Crystals of space group Fm-3m that contain nickel: net spin moment per atom and volume per atom

Calculations with PBEsol in VASP gave the net spin moment per atom and volume per atom of 14 crystals of space group Fm-3m that contain nickel shown in the table. Some of these crystals exist only on paper. Calculations of this kind cannot show which of them can be made.

```
crystal	net moment per atom (μB)	volume per atom (Å³)
Co7Ni	1.49	10.365
CoNi7	0.74	10.370
CrNi3	0.43	10.675
MnFeNi6	1.22	10.721
Fe3Ni	2.11	11.097
La2MnNiO6	0.50	11.118
La2CrNiO6	0.40	11.193
Ni7Sb	0.23	11.432
Ca2NiWO6	0.20	11.567
NiMoPb2O6	0.20	12.155
ZrNiF6	0.25	15.810
La2MnNiS6	0.34	18.417
Sr2NiMoSe6	0.11	23.210
Ba2NiMoSe6	0.07	23.902
```

The largest net spin moment per atom in the table is that of Fe3Ni (2.11 μB), the smallest that of Ba2NiMoSe6 (0.07 μB). In most cases, the larger the net spin moment per atom, the smaller the volume per atom.

One exception: net spin moment per atom is 2.11 μB for Fe3Ni and 0.74 μB for CoNi7, while volume per atom is 11.097 Å³ for Fe3Ni and 10.370 Å³ for CoNi7, so the volume per atom of Fe3Ni is larger despite its larger net spin moment per atom. Crystals that contain molybdenum (3 entries) have a mean net spin moment per atom of 0.13 μB, the others one of 0.72 μB.